### Density of states near the Fermi level and work function of films that contain platinum

The table lists the density of states near the Fermi level and work function of 7 films that contain platinum, calculated with optB86b-vdW in VASP. Geometries were relaxed with r2SCAN before the runs reported here.

```
crystal        crystal structure    film  DOS within 0.2 eV of the Fermi level (states/eV per atom)  work function (eV)
CoPtSiGe(100)             Pmn2_1   8.7 Å                                                       0.58               4.928
NiPtRu2(110)                Pmmm   8.7 Å                                                       1.60               5.484
PtIrSiGe(100)             Pmn2_1  10.8 Å                                                       0.37               5.005
CoPt3(111)            Cu3Au type   4.4 Å                                                       1.51               5.690
PdPtSiGe(100)             Pmn2_1   7.2 Å                                                       0.40               4.832
AlPt(001)                  P2_13   9.7 Å                                                       0.30               4.694
PtGe(001)                   Pnma  15.2 Å                                                       0.36               4.770
```

Crystals with a higher density of states near the Fermi level tend to have a larger work function as well. CoPtSiGe(100) runs against this trend: its density of states near the Fermi level is higher than that of PtIrSiGe(100) (0.58 states/eV per atom against 0.37 states/eV per atom), yet its work function, at 4.928 eV, is smaller than the 5.005 eV of PtIrSiGe(100). The 4 crystals that contain germanium have a mean work function of 4.884 eV, the others 5.289 eV.